I used the unnamed code with r2SCAN to calculate the volume per atom, band gap and isotopically pure lattice thermal conductivity at 300 K of 6 crystals of three elements, and the table lists the results. The column of mean atomic masses is derived from the formulas alone.

```
crystal,volume per atom (Å³),mean atomic mass (u),band gap (eV),"lattice thermal conductivity at 300 K, single isotopes (W/(m K))"
MgCdO2 (I-42d),13.8,42.18,1.673,13.57
Al2In3N5 (I-4m2),13.3,46.85,0.846,58.54
ScTaO4 (P2/c),11.6,48.32,4.665,9.44
KTaO3 (Cmmm),13.4,53.61,2.684,6.92
GaIn3N4 (P6_3mc),14.4,58.78,0.418,61.41
Ga5Sb2As3 (Imm2),25.1,81.69,0.274,19.89
```

- At 25.1 Å³, the volume per atom of Ga5Sb2As3 is the largest in the set. The smallest volume per atom belongs to ScTaO4, with 11.6 Å³.
- Crystals with a larger band gap mostly have a smaller volume per atom.
- Compared with Al2In3N5, MgCdO2 has a larger band gap, 1.673 eV against 0.846 eV. Its volume per atom, however, is larger: 13.8 Å³ for MgCdO2 and 13.3 Å³ for Al2In3N5.
- The mean volume per atom is 12.9 Å³ for the 3 crystals that contain oxygen and 17.6 Å³ for the others.